### Point defects in crystals that contain aluminium: density of states near the Fermi level, change in volume per atom and distance to the site's neighbours

This table brings together 9 point defects in crystals that contain aluminium and reports their density of states near the Fermi level, change in volume per atom and distance to the site's neighbours, which we compute with r2SCAN in VASP 6.6.1.

| crystal | crystal structure | defect | DOS within 0.4 eV of the Fermi level (states/eV per atom) | change in volume (%) | mean distance to neighbours (Å) |
|---|---|---|---|---|---|
| Ta3AlC2 | P6_3/mmc | 5.56% W | 0.205 | -0.32 | 2.2006 |
| AlNi | P3m1 | 8.33% Fe | 0.552 | 0.76 | 2.6081 |
| TiAl6Mo | P4/mmm | Si-doped, cell of 32 atoms | 0.316 | -0.61 | 2.7547 |
| AlInAs2 | P-3m1 | Cd-doped, cell of 36 atoms | 0.361 | 1.25 | 2.7841 |
| NbAl10Mo | R-3 | 2.5% Zn | 0.241 | -0.02 | 2.8016 |
| Ti2NbAl9 | C2/m | Ge-doped, cell of 36 atoms | 0.311 | -0.25 | 2.8225 |
| Al7Co | P2/m | 7.14% Ge | 0.408 | 0.39 | 2.8353 |
| Al7Cu | C2/m | In-doped, cell of 24 atoms | 0.349 | 2.59 | 2.8746 |
| TiAl | WC type | Pb-doped, cell of 36 atoms | 0.984 | 1.71 | 2.9481 |

Crystals with a larger change in volume per atom tend to have a higher density of states near the Fermi level as well. One exception involves In-doped Al7Cu and AlNi with 8.33% Fe. Although In-doped Al7Cu has the larger change in volume per atom, with 2.59 % against 0.76 %, its density of states near the Fermi level of 0.349 states/eV per atom is lower than that of AlNi with 8.33% Fe, 0.552 states/eV per atom. Another pair runs against the tendency. Although NbAl10Mo with 2.5% Zn shows the larger change in volume per atom (-0.02 %, compared with -0.61 % for Si-doped TiAl6Mo), its density of states near the Fermi level of 0.241 states/eV per atom is lower than that of Si-doped TiAl6Mo (0.316 states/eV per atom). At the top of the range in density of states near the Fermi level stands Pb-doped TiAl with 0.984 states/eV per atom. At the bottom stands Ta3AlC2 with 5.56% W with 0.205 states/eV per atom.